Using LAMMPS at the rigid-ion Morse level, we have calculated the mean nearest-neighbour distance and surface energy of 10 films that contain magnesium. The results are collected in the table below.

| crystal | crystal structure | film | mean nearest-neighbour distance (Å) | surface energy (J/m²) |
|---|---|---|---|---|
| Mg5ZnO6(100) | C2/m | 6.4 Å | 2.1073 | 1.104 |
| Mg2ZnO3(11-20) | P-3m1 | 4.5 Å | 2.0541 | 2.026 |
| MgNiO2(11-20) | R-3m | 8.9 Å | 2.0480 | 2.038 |
| Mg4Zn3O7(001) | C2/m | 13.4 Å | 2.0454 | 1.589 |
| Mg4NiO5(100) | C2/m | 12.8 Å | 2.0225 | 2.863 |
| MgO(10-10) | P6_3/mmc | 15.1 Å | 2.0139 | 1.084 |
| MgZn4O5(100) | I-4 | 10.8 Å | 1.9502 | 1.985 |
| MgZn3O4(11-20) | R3m | 6.4 Å | 1.9164 | 1.280 |
| MgGeO3(10-11) | R-3 | 4.1 Å | 1.8747 | 1.362 |
| MgSiO3(001) | Pnma | 9.7 Å | 1.7963 | 1.926 |

Comparison of the surface energy with the mean nearest-neighbour distance reveals no consistent trend across these crystals. The largest mean nearest-neighbour distance in the table belongs to Mg5ZnO6(100) (2.1073 Å), and the smallest to MgSiO3(001) (1.7963 Å).